### Films that contain arsenic: calculated work function and density of states near the Fermi level

Using PBEsol as implemented in CP2K, we computed the work function and density of states near the Fermi level of 8 films that contain arsenic. The table below summarizes these values. Before these calculations, the structures had been relaxed with r2SCAN.

\begin{tabular}{lrrrr}
\hline
crystal & crystal structure & film & work function (eV) & DOS within 0.2 eV of the Fermi level (states/eV per atom) \\
\hline
LiCoAs(001) & P4/nmm & 18.2 Å & 3.0 & 0.80 \\
NbAsP(100) & C2/m & 4.0 Å & 4.4 & 0.57 \\
Ni2BiAs(11-20) & P-6m2 & 3.8 Å & 4.1 & 0.59 \\
GaNiPdAs(100) & Pmn2\_1 & 3.5 Å & 4.4 & 0.45 \\
SrCu2As2(100) & I4/mmm & 8.3 Å & 3.5 & 0.29 \\
BaRu2As2(101) & I4/mmm & 7.8 Å & 4.2 & 0.91 \\
NiAs(10-10) & NiAs type & 12.5 Å & 4.9 & 0.60 \\
La5As4P(010) & Immm & 9.1 Å & 3.6 & 0.06 \\
\hline
\end{tabular}

Across these crystals, knowing the density of states near the Fermi level says little about the work function.